# Worked example: longitudinal speed of sound and degree of spin polarisation near the Fermi level for crystals that contain cobalt

The table lists 17 crystals that contain cobalt together with their longitudinal speed of sound and degree of spin polarisation near the Fermi level. All values were calculated with PBE in the unnamed code.

\begin{tabular}{lrr}
\hline
crystal & longitudinal speed of sound (km/s) & degree of spin polarisation (\%) \\
\hline
FeCo3 (Cu3Au type) & 6.044 & 64.69 \\
TiMnCo2 (Heusler) & 6.163 & 61.24 \\
YCoO3 (cubic perovskite) & 6.540 & 71.57 \\
CoAu (P4/mmm) & 3.969 & 72.63 \\
Al2CoPt (Heusler) & 5.383 & 11.50 \\
Mn2CoSi (F-43m) & 6.906 & 99.55 \\
MnFe6Co (P4/mmm) & 6.259 & 27.12 \\
Fe4Co3Ni (I4/mmm) & 5.777 & 69.93 \\
TiCo2Mo (Heusler) & 5.996 & 43.08 \\
VCo2Si (Heusler) & 6.929 & 62.65 \\
Fe3Co2Ni (P-3m1) & 5.332 & 75.83 \\
MnCo (CsCl type) & 6.454 & 83.66 \\
CrCo2Si (Heusler) & 6.937 & 99.80 \\
CoW2Si (F-43m) & 4.843 & 60.42 \\
CoSnPF (P4/mmm) & 4.300 & 75.25 \\
Al2CoRh (P4/mmm) & 6.793 & 33.28 \\
ScTaCo2 (P4/mmm) & 4.933 & 32.34 \\
\hline
\end{tabular}

Look at the column for the longitudinal speed of sound. Its largest entry, 6.937 km/s, is that of CrCo2Si. Its smallest entry, 3.969 km/s, is that of CoAu. Sorting by the longitudinal speed of sound does not put the degree of spin polarisation near the Fermi level in any clear order. The two quantities appear unrelated here.